This table gives calculated values of the formation energy, band gap and mean nearest-neighbour distance for 13 crystals that contain copper. The calculations used HSE06 and were carried out in VASP 6.6.1. The mean atomic mass given in the table is not a result of the calculations. It follows directly from the chemical formula.

```
crystal	structure	mean atomic mass (u)	formation energy (eV/atom)	band gap (eV)	mean nearest-neighbour distance (Å)
HfCd2Cu4SnS8	Amm2	64.54	-0.707	1.695	2.378
CuSbS2	Pnma	62.36	-0.302	1.682	2.350
ZnCu2GeS4	Ama2	49.17	-0.567	1.682	2.260
CuAgBi2O4	P-6m2	81.67	-0.765	1.590	2.055
Cu3P	ReO3 type	55.40	0.073	1.446	2.200
NbCu3S4	I-42m	51.47	-0.637	1.287	2.304
BeCu2GeTeSe3	P1	71.66	-0.443	1.230	2.331
In2Cu2TeS3	C2	72.56	-0.548	1.177	2.419
InCd2CuSe4	I-42m	89.88	-0.671	1.069	2.534
In2Cu2Te3S	C2	96.45	-0.458	1.031	2.485
Cu2HgSnSe2S2	Fmm2	83.56	-0.388	0.649	2.411
Cu2HgSnTe4	Aem2	119.60	-0.266	0.469	2.648
Al4CuIr	P4/mmm	60.62	-0.501	0.000	2.518
```

Of all the entries, Cu2HgSnTe4 shows the largest mean nearest-neighbour distance (2.648 Å), while CuAgBi2O4 shows the smallest mean nearest-neighbour distance (2.055 Å). The table shows a tendency for the mean nearest-neighbour distance to decrease as the band gap increases, such that crystals with a larger band gap mostly have a smaller mean nearest-neighbour distance.

A counterexample is provided by HfCd2Cu4SnS8 and Cu3P. With a band gap of 1.695 eV, HfCd2Cu4SnS8 exceeds the 1.446 eV of Cu3P in this respect, yet its mean nearest-neighbour distance is larger: 2.378 Å, as opposed to 2.200 Å for Cu3P. In the comparison of CuSbS2 with NbCu3S4, the expected relation is again not observed: CuSbS2 shows the larger band gap (1.682 eV versus 1.287 eV), and yet its mean nearest-neighbour distance of 2.350 Å is larger than the value of 2.304 Å for NbCu3S4. These calculations make no statement about whether the crystals can all be obtained, and certain of them are known only as computed structures.